**Results for lead-doped crystals: change in volume per atom, distance to the site's neighbours and maximum gap near the Fermi level**

This report covers 8 lead-doped crystals. For each of them I calculated the change in volume per atom, distance to the site's neighbours and maximum gap near the Fermi level with r2SCAN in the unnamed code, and the table gives the values.

```json
[
  {"crystal": "BaAu2SnS4", "crystal structure": "C222_1", "defect": "Pb-doped, cell of 32 atoms", "change in volume (%)": 0.368, "mean distance to neighbours (Å)": 2.569, "max. gap near the Fermi level (eV)": 0.62},
  {"crystal": "AlGa5N6", "crystal structure": "P3m1", "defect": "Pb-doped, cell of 48 atoms", "change in volume (%)": 2.518, "mean distance to neighbours (Å)": 2.205, "max. gap near the Fermi level (eV)": 1.62},
  {"crystal": "AgGaS2", "crystal structure": "I-42d", "defect": "Pb-doped, cell of 64 atoms", "change in volume (%)": 1.632, "mean distance to neighbours (Å)": 2.656, "max. gap near the Fermi level (eV)": 0.70},
  {"crystal": "BeCdGe2P4", "crystal structure": "I-4", "defect": "Pb-doped, cell of 40 atoms", "change in volume (%)": 1.710, "mean distance to neighbours (Å)": 2.600, "max. gap near the Fermi level (eV)": 1.04},
  {"crystal": "Zn2GeSnAs4", "crystal structure": "I-4", "defect": "Pb-doped, cell of 40 atoms", "change in volume (%)": 0.524, "mean distance to neighbours (Å)": 2.690, "max. gap near the Fermi level (eV)": 0.37},
  {"crystal": "Al2Ga2As3P", "crystal structure": "P-4m2", "defect": "Pb-doped, +0.5% biaxial strain in the (001) plane, cell of 32 atoms", "change in volume (%)": 1.795, "mean distance to neighbours (Å)": 2.732, "max. gap near the Fermi level (eV)": 0.78},
  {"crystal": "ZnO", "crystal structure": "zinc blende", "defect": "Pb-doped, cell of 32 atoms", "change in volume (%)": 3.641, "mean distance to neighbours (Å)": 2.315, "max. gap near the Fermi level (eV)": 1.57},
  {"crystal": "CdP2", "crystal structure": "Pna2_1", "defect": "Pb-doped, cell of 24 atoms", "change in volume (%)": 3.796, "mean distance to neighbours (Å)": 2.594, "max. gap near the Fermi level (eV)": 0.72}
]
```

Broadly, a crystal with a larger change in volume per atom also has a larger maximum gap near the Fermi level in these results. I note an exception in Pb-doped CdP2 compared with Pb-doped AlGa5N6: its change in volume per atom is larger (3.796 % versus 2.518 %), while its maximum gap near the Fermi level is smaller (0.72 eV versus 1.62 eV). Among these results, Pb-doped BaAu2SnS4 has the smallest change in volume per atom (0.368 %) and Pb-doped CdP2 the largest change in volume per atom (3.796 %).